Crystals of space group R-3 compared by electronic permittivity, birefringence and volume per atom

Take 11 crystals of space group R-3. Their electronic permittivity, birefringence and volume per atom were worked out with PBEsol in VASP, and that is what the table shows.

```json
[
  {"crystal": "NaNbO3", "electronic relative permittivity": 4.006, "birefringence, extraordinary less ordinary index": -0.42, "volume per atom (Å³)": 12.80},
  {"crystal": "CaTiO3", "electronic relative permittivity": 4.755, "birefringence, extraordinary less ordinary index": -0.24, "volume per atom (Å³)": 11.98},
  {"crystal": "LiSbO3", "electronic relative permittivity": 3.610, "birefringence, extraordinary less ordinary index": -0.20, "volume per atom (Å³)": 11.39},
  {"crystal": "KSbO3", "electronic relative permittivity": 3.232, "birefringence, extraordinary less ordinary index": -0.19, "volume per atom (Å³)": 15.47},
  {"crystal": "Na2MgC2O6", "electronic relative permittivity": 2.522, "birefringence, extraordinary less ordinary index": -0.16, "volume per atom (Å³)": 10.45},
  {"crystal": "CaMgGe2O6", "electronic relative permittivity": 3.267, "birefringence, extraordinary less ordinary index": -0.12, "volume per atom (Å³)": 12.28},
  {"crystal": "LuInO3", "electronic relative permittivity": 4.540, "birefringence, extraordinary less ordinary index": -0.07, "volume per atom (Å³)": 13.16},
  {"crystal": "Ca3WO6", "electronic relative permittivity": 4.034, "birefringence, extraordinary less ordinary index": -0.05, "volume per atom (Å³)": 13.77},
  {"crystal": "Li3AlH6", "electronic relative permittivity": 3.982, "birefringence, extraordinary less ordinary index": -0.04, "volume per atom (Å³)": 8.52},
  {"crystal": "NaAsF6", "electronic relative permittivity": 1.881, "birefringence, extraordinary less ordinary index": 0.00, "volume per atom (Å³)": 12.70},
  {"crystal": "GaInF6", "electronic relative permittivity": 2.361, "birefringence, extraordinary less ordinary index": 0.01, "volume per atom (Å³)": 13.18}
]
```

Knowing the birefringence of a crystal here doesn't tell you much about its volume per atom, since the two aren't related in any obvious way.